For 10 crystals of space group F-43m that contain fluorine, maximum zone-centre phonon frequency without LO shift, formation energy, density and lattice parameter a were calculated with PET-MAD-S 1.6 in UPET and are tabulated below.

| crystal | max. phonon at Γ, no LO shift (cm⁻¹) | formation energy (eV/atom) | density (g/cm³) | a (Å) |
|---|---|---|---|---|
| KAgSnF6 | 564 | -2.4919 | 3.79 | 8.730 |
| NaInGeF6 | 600 | -2.6243 | 3.79 | 8.285 |
| PbBIF4 | 1007 | -2.4271 | 5.81 | 7.837 |
| LiTlGeF6 | 581 | -2.6689 | 5.16 | 8.000 |
| CsNaGeF6 | 582 | -2.9403 | 3.73 | 8.481 |
| InBSeF4 | 1046 | -2.1179 | 4.95 | 7.219 |
| InBTeF4 | 1047 | -2.1538 | 5.11 | 7.535 |
| TlAgGeF6 | 607 | -2.2535 | 5.47 | 8.463 |
| KNaGeF6 | 622 | -2.9725 | 3.11 | 8.095 |
| SrBIF4 | 1007 | -3.0358 | 4.08 | 7.885 |

Where the maximum zone-centre phonon frequency without LO shift is higher, the lattice parameter a is usually smaller. One case against the tendency is TlAgGeF6 versus LiTlGeF6: maximum zone-centre phonon frequency without LO shift 607 cm⁻¹ against 581 cm⁻¹, but lattice parameter an 8.463 Å against 8.000 Å, so the lattice parameter a of TlAgGeF6 is larger. For the 4 entries that contain boron, the mean lattice parameter a comes to 7.619 Å, compared with 8.342 Å for the rest.